The minimum direct gap and mean nearest-neighbour distance of 6 sheets that contain gallium are listed below. They were computed with GPAW, using PBEsol+D3.

```
crystal                      form  minimum direct gap (eV)  mean nearest-neighbour distance (Å)
GaTlTeSe                 2 layers                      0.7                                2.632
GaTe                     3 layers                      1.1                                2.536
GaInS2                   3 layers                      1.2                                2.425
GaInSeS   turned 180°, Se over Ga                      1.2                                2.489
Ga2TeSe              single layer                      1.3                                2.491
GaN                  single layer                      2.5                                1.873
```

- Most crystals with a larger mean nearest-neighbour distance have a smaller minimum direct gap. The rule is not strict.
- Compare Ga2TeSe with GaInS2. The mean nearest-neighbour distance is larger for Ga2TeSe (2.491 Å) than for GaInS2 (2.425 Å). Still, the minimum direct gap of Ga2TeSe is larger, at 1.3 eV against 1.2 eV.
- Of all crystals in the table, GaTlTeSe has the largest mean nearest-neighbour distance, at 2.632 Å. The smallest mean nearest-neighbour distance belongs to GaN, at 1.873 Å.